# Crystals that contain selenium: band gap and refractive index

Using r2SCAN+D3(BJ) in the unnamed plane-wave code, we calculated the band gap and refractive index of 8 crystals that contain selenium, and the results are listed below. The structures used here had been relaxed beforehand with a different method, r2SCAN. The mean atomic mass is not a calculated result. It follows directly from the formula.

```json
[
  {"crystal": "GaAuSiSe4 (I-4)", "band gap (eV)": 1.50, "long-wavelength refractive index": 2.811, "mean atomic mass (u)": 87.2},
  {"crystal": "GaAgSiSe4 (I-4)", "band gap (eV)": 2.13, "long-wavelength refractive index": 2.557, "mean atomic mass (u)": 74.5},
  {"crystal": "Zn2CdSe2S (P3m1)", "band gap (eV)": 1.68, "long-wavelength refractive index": 2.475, "mean atomic mass (u)": 72.2},
  {"crystal": "GaCuSiSe4 (I-4)", "band gap (eV)": 1.88, "long-wavelength refractive index": 2.734, "mean atomic mass (u)": 68.2},
  {"crystal": "LiGaSiSe4 (I-4)", "band gap (eV)": 3.12, "long-wavelength refractive index": 2.331, "mean atomic mass (u)": 60.1},
  {"crystal": "CaMgSe2 (C2/m)", "band gap (eV)": 2.68, "long-wavelength refractive index": 2.100, "mean atomic mass (u)": 55.6},
  {"crystal": "Zn2BeSe2S (P3m1)", "band gap (eV)": 2.53, "long-wavelength refractive index": 2.415, "mean atomic mass (u)": 55.0},
  {"crystal": "MgSe (wurtzite)", "band gap (eV)": 3.35, "long-wavelength refractive index": 2.058, "mean atomic mass (u)": 51.6}
]
```

For refractive index, the extremes are GaAuSiSe4 (2.811), with the highest value, and MgSe (2.058), with the lowest value. A higher refractive index mostly comes with a smaller band gap in this table, though not in every case. Counterexample: GaAgSiSe4, refractive index 2.557, band gap 2.13 eV, against Zn2CdSe2S, refractive index 2.475, band gap 1.68 eV. The refractive index is higher for GaAgSiSe4, the band gap larger. Splitting the table, the 4 entries that contain silicon come out at a mean refractive index of 2.608, compared with 2.262 for the remainder.